Calculated with WC in SIESTA 5.4.2, the density of states near the Fermi level and Fermi velocity of 17 crystals of space group R3m are summarized in the following table. Each structure had been relaxed with PBEsol before the present calculations. The column of mean atomic masses follows from the composition alone and required no calculation.

| crystal | DOS within 0.2 eV of the Fermi level (states/eV per atom) | mean Fermi velocity (×10⁵ m/s) | mean atomic mass (u) |
|---|---|---|---|
| Si2GeC | 0.235 | 8.260 | 35 |
| Si3C | 0.221 | 7.990 | 24 |
| NbGe2B | 0.325 | 6.601 | 62 |
| TiWCN | 0.331 | 6.300 | 64 |
| TiWCO | 0.243 | 6.176 | 65 |
| GePb2C | 0.242 | 5.820 | 125 |
| NbSi2B | 0.405 | 5.395 | 40 |
| NbSn2B | 0.482 | 4.896 | 85 |
| NbPb2B | 0.512 | 4.796 | 130 |
| TiWBC | 0.370 | 4.506 | 64 |
| GeSn2C | 0.182 | 4.395 | 81 |
| TiWPC | 0.524 | 3.914 | 69 |
| HfWSiC | 0.399 | 3.891 | 101 |
| WSiC2 | 0.389 | 3.459 | 59 |
| CrCdSe2 | 0.507 | 3.091 | 81 |
| CoNi2Cu | 1.014 | 3.024 | 60 |
| Ni2CuRu | 1.289 | 2.575 | 71 |

Among the crystals listed, the highest density of states near the Fermi level is found for Ni2CuRu, at 1.289 states/eV per atom, while GeSn2C has the lowest, at 0.182 states/eV per atom. A higher density of states near the Fermi level mostly goes together with a lower Fermi velocity.

Exceptions do occur. TiWCN has a higher density of states near the Fermi level than GeSn2C (0.331 states/eV per atom against 0.182 states/eV per atom), yet its Fermi velocity is higher (6.300 ×10⁵ m/s against 4.395 ×10⁵ m/s). A further exception is NbPb2B compared with WSiC2: its density of states near the Fermi level is higher (0.512 states/eV per atom against 0.389 states/eV per atom), yet its Fermi velocity is higher (4.796 ×10⁵ m/s against 3.459 ×10⁵ m/s). For NbSi2B 0.405 states/eV per atom, NbGe2B 0.325 states/eV per atom, NbSn2B 0.482 states/eV per atom, NbPb2B 0.512 states/eV per atom, the steps down the group change the density of states near the Fermi level in both directions.